# Density, band gap and mean nearest-neighbour distance of crystals that contain cadmium

Listed below are 7 crystals that contain cadmium together with their density, band gap and mean nearest-neighbour distance. The values come from PBEsol+U calculations performed in the unnamed code.

```
crystal	structure	density (g/cm³)	band gap (eV)	mean nearest-neighbour distance (Å)
Mg3Zn2CdSe6	P31m	4.34	1.55	2.500
Mg3Zn2CdO6	P31m	4.56	1.56	1.992
CdZnS2	R3m	4.58	1.32	2.375
Mg3Zn2CdTe6	P31m	4.73	1.33	2.698
ZnCdSe2	R3m	5.52	0.66	2.493
ZnCdTe2	R3m	5.79	0.74	2.679
AlInCdO4	R3m	6.18	1.04	1.995
```

Taken as a whole, the entries with a larger band gap show a lower density in most cases. The trend does not hold for AlInCdO4 and ZnCdSe2. Although the band gap of AlInCdO4 is larger (1.04 eV compared with 0.66 eV), its density of 6.18 g/cm³ is higher than the 5.52 g/cm³ of ZnCdSe2. Among the crystals listed, Mg3Zn2CdO6 has the largest band gap, at 1.56 eV, while ZnCdSe2 has the smallest, at 0.66 eV. Of the crystals in the table, 3 contain magnesium. Their mean band gap is 1.48 eV, while that of the rest is 0.94 eV.